Table of mean nearest-neighbour distance and density for crystals that contain indium

Mean nearest-neighbour distance and density of 19 crystals that contain indium, from PBE calculations in CP2K 2026.2. Unlike the other columns, mean atomic mass follows directly from the formula.

| crystal | structure | mean nearest-neighbour distance (Å) | mean atomic mass (u) | density (g/cm³) |
|---|---|---|---|---|
| InAuPdSn | F-43m | 3.0061 | 134.23 | 10.66 |
| Zn2GaInNi4 | Pmmm | 2.5390 | 68.76 | 8.64 |
| In3Pb2Se2 | R-3m | 3.1277 | 130.97 | 7.47 |
| YGaInN3 | C2/m | 2.2132 | 52.58 | 6.77 |
| AlIn4As2N3 | R3m | 2.2483 | 67.81 | 5.72 |
| YAlInAs3 | I4mm | 2.7295 | 75.91 | 5.52 |
| ScAlGa2In2N6 | Cm | 1.9972 | 43.76 | 5.40 |
| InAlN2 | P-4m2 | 1.9948 | 42.45 | 5.34 |
| Sc3InN4 | R-3m | 2.2694 | 38.21 | 5.32 |
| GaIn3As4 | P-43m | 2.5888 | 89.23 | 5.23 |
| Ti4AlInC2 | P-6m2 | 2.3286 | 44.66 | 5.08 |
| Al2In5As6N | Imm2 | 2.5275 | 77.97 | 5.02 |
| Al3In2 | P-1 | 2.8612 | 62.12 | 4.79 |
| AlInSbAs | Pmm2 | 2.6227 | 84.62 | 4.71 |
| MgAlInO4 | R3m | 1.9670 | 32.87 | 4.66 |
| AlIn3As2P2 | Pm | 2.5377 | 72.90 | 4.55 |
| InSb2P3 | P-6m2 | 2.7030 | 75.21 | 4.53 |
| AlIn2AsP2 | I-4m2 | 2.5173 | 65.58 | 4.27 |
| AlGaInP3 | Cm | 2.4180 | 50.74 | 3.70 |

In3Pb2Se2 has the largest mean nearest-neighbour distance (3.1277 Å), and MgAlInO4 has the smallest mean nearest-neighbour distance (1.9670 Å). Where mean nearest-neighbour distance is larger, mean atomic mass is mostly higher as well. An exception is Al3In2: its mean nearest-neighbour distance is larger than that of Al2In5As6N (2.8612 Å against 2.5275 Å), yet its mean atomic mass is lower (62.12 u against 77.97 u). These calculations do not show whether all of these crystals can be made. Some exist only on paper.